Calculations with SIESTA at the AM05 level yielded the elastic constant C11 and elastic constant C12 reported below for 11 crystals of two elements.

```
crystal               C11 (GPa)  C12 (GPa)
TaN (WC type)               678     220.05
HfO2 (rutile)               284     199.75
NiCu2 (fluorite)            171     151.76
La2O3 (P-3m1)               217     119.16
ZrN (rock salt)             591     110.16
InN (wurtzite)              195      94.78
NaAu2 (P6/mmm)              143      85.09
NaAg2 (P6/mmm)              105      51.04
InP (zinc blende)            92      49.84
Mg2Pb (antifluorite)         69      27.45
CsAu (CsCl type)             21      10.02
```

The highest elastic constant C11 in the table is found for TaN, at 678 GPa, and the lowest for CsAu, at 21 GPa. A higher elastic constant C11 is mostly found in crystals whose elastic constant C12 is also higher. This trend does not hold for every pair, however. Of NiCu2 and ZrN, NiCu2 has the higher elastic constant C12 (151.76 GPa against 110.16 GPa), yet its elastic constant C11 (171 GPa) is lower than that of ZrN (591 GPa). For the 3 crystals that contain nitrogen, the mean elastic constant C11 amounts to 488 GPa, whereas the other crystals have a mean of 138 GPa.